For 14 crystals of two elements we calculated the elastic constant C12, elastic constant C11 and density with PET-MAD-S 1.6, using UPET 0.3.1, and the results are collected in the table below.

```
crystal	structure	C12 (GPa)	C11 (GPa)	density (g/cm³)
Ta2C	P-31m	176.9	422.58	15.100
Ta8C5	R-3m	134.1	418.39	14.702
TaPd8	I4/mmm	89.6	271.02	12.586
LuN	rock salt	60.6	378.25	11.989
Ta2Ga3	P4/m	105.7	195.08	11.873
Pd2Pb3	P-3m1	55.3	82.82	11.539
TaP	P-62m	126.5	180.50	9.787
NaPb3	Cu3Au type	28.1	44.09	9.117
LaCd	CsCl type	45.6	51.05	6.935
V2Ga	I4/mmm	151.1	185.55	6.909
NiSi	P2_13	157.2	176.82	6.451
La3Mg	Cu3Au type	33.1	11.90	5.553
SiGe7	P3m1	42.0	121.98	4.936
Si7Sn	P-43m	55.7	124.78	3.002
```

Across the table, the density ranges from 3.002 g/cm³ for Si7Sn to 15.100 g/cm³ for Ta2C. On the whole, crystals with a higher elastic constant C11 also tend to have a higher density, although the trend is not without exceptions. V2Ga and Pd2Pb3 go against this tendency: with an elastic constant C11 of 185.55 GPa, V2Ga exceeds Pd2Pb3 (82.82 GPa) in this respect, yet its density, 6.909 g/cm³, is lower than that of Pd2Pb3, 11.539 g/cm³. Si7Sn and NaPb3 also go against the tendency: Si7Sn has the higher elastic constant C11 (124.78 GPa against 44.09 GPa), yet its density is lower than that of NaPb3 (3.002 g/cm³ against 9.117 g/cm³).